## Calculated product of resistivity and mean free path and density of states near the Fermi level of crystals of space group P4/mmm

The table collects calculated product of resistivity and mean free path and density of states near the Fermi level for 7 crystals of space group P4/mmm. The method was PBEsol, and the program VASP 6.6.1.

```
crystal  resistivity × mean free path (×10⁻¹⁶ Ω m²)  DOS within 0.2 eV of the Fermi level (states/eV per atom)
Hf2CN                                         11.09                                                        0.2
TiTaC2                                         9.38                                                        0.3
NiRuSi4                                       13.00                                                        0.4
In4NiPd                                        9.48                                                        0.4
WMo                                            7.12                                                        0.8
NbIr                                           5.73                                                        0.8
Ta3W                                           5.14                                                        1.0
```

By and large, the density of states near the Fermi level falls as the product of resistivity and mean free path rises in this table, so that a larger product of resistivity and mean free path usually means a lower density of states near the Fermi level. Compare NiRuSi4 with TiTaC2. The product of resistivity and mean free path of NiRuSi4 is 13.00 ×10⁻¹⁶ Ω m², that of TiTaC2 9.38 ×10⁻¹⁶ Ω m², and yet the density of states near the Fermi level of NiRuSi4 (0.4 states/eV per atom) is higher than that of TiTaC2 (0.3 states/eV per atom). The product of resistivity and mean free path ranges from 5.14 ×10⁻¹⁶ Ω m² for Ta3W to 13.00 ×10⁻¹⁶ Ω m² for NiRuSi4.